Table of crystals of 5 elements with band gap and effective hole mass

For 6 crystals of 5 elements I ran optB86b-vdW calculations in VASP. The table gives the resulting band gap and effective hole mass. The structures were relaxed beforehand with PBEsol. The mean atomic mass is not computed. I derived it from the formula.

<table>
<tr><th>crystal</th><th>structure</th><th>band gap (eV)</th><th>hole mass (mₑ)</th><th>mean atomic mass (u)</th></tr>
<tr><td>Tl2SnPbIBr5</td><td>Pmmm</td><td>0.561</td><td>0.071</td><td>126.1</td></tr>
<tr><td>ZrHfTiPb3O9</td><td>Pm</td><td>2.599</td><td>0.557</td><td>72.2</td></tr>
<tr><td>ZnHgSiSe2S2</td><td>P-4</td><td>1.127</td><td>0.583</td><td>73.7</td></tr>
<tr><td>LaScInBiO6</td><td>Pm</td><td>2.106</td><td>2.241</td><td>60.4</td></tr>
<tr><td>LaYScBiO6</td><td>Pm</td><td>2.082</td><td>2.393</td><td>57.8</td></tr>
<tr><td>LaScAlBiO6</td><td>Pm</td><td>1.972</td><td>2.461</td><td>51.6</td></tr>
</table>

The effective hole mass is largest for LaScAlBiO6, with 2.461 mₑ, and smallest for Tl2SnPbIBr5, with 0.071 mₑ. A larger effective hole mass tends to go with a lower mean atomic mass, though not in every case. Compare ZnHgSiSe2S2 and ZrHfTiPb3O9. The effective hole mass of ZnHgSiSe2S2 is larger (0.583 mₑ against 0.557 mₑ), but its mean atomic mass, 73.7 u, is higher than that of ZrHfTiPb3O9, 72.2 u. Crystals that contain bismuth (3 of them) show a mean effective hole mass of 2.365 mₑ. The others show 0.404 mₑ.